Density, Debye temperature, effective hole mass and shear modulus for a set of crystals that contain chlorine

The table covers 9 crystals that contain chlorine. Their density, Debye temperature, effective hole mass and shear modulus were not measured but calculated, using PBE as implemented in VASP 6.6.1.

| crystal | structure | density (g/cm³) | elastic Debye temperature (K) | hole mass (mₑ) | shear modulus (GPa) |
|---|---|---|---|---|---|
| Cd4P6ICl | C2 | 4.589 | 261.45 | 0.5 | 24 |
| BaSrCl2F2 | Imma | 4.146 | 250.37 | 1.5 | 19 |
| Cu3AgCl4 | P-43m | 4.213 | 163.58 | 0.8 | 8 |
| LiAgCl2 | Pmn2_1 | 3.204 | 157.25 | 1.9 | 6 |
| CsSnI2Cl | Pmmm | 4.082 | 111.22 | 0.4 | 6 |
| CsGeI2Cl | Pmmm | 4.193 | 144.43 | 0.4 | 9 |
| CuCl | wurtzite | 4.115 | 200.20 | 0.9 | 11 |
| Ca6BiPCl6 | P4/mmm | 2.830 | 303.04 | 0.4 | 23 |
| CsCdI2Cl | Pmmm | 4.529 | 133.65 | 0.6 | 8 |

Where the shear modulus was higher, the Debye temperature was mostly higher too. Not every pair followed it. CsCdI2Cl had a higher shear modulus than LiAgCl2 (8 GPa against 6 GPa), but a Debye temperature of 133.65 K, which was lower than the 157.25 K of LiAgCl2. The 3 crystals that contain caesium averaged 129.77 K in Debye temperature, while all other crystals averaged 222.65 K. The highest Debye temperature in the table belonged to Ca6BiPCl6 (303.04 K), the lowest to CsSnI2Cl (111.22 K).

PBE usually gives volumes slightly larger than measured, and so densities slightly too low. These calculations did not show whether all of these crystals can be made, and some of them exist only on paper.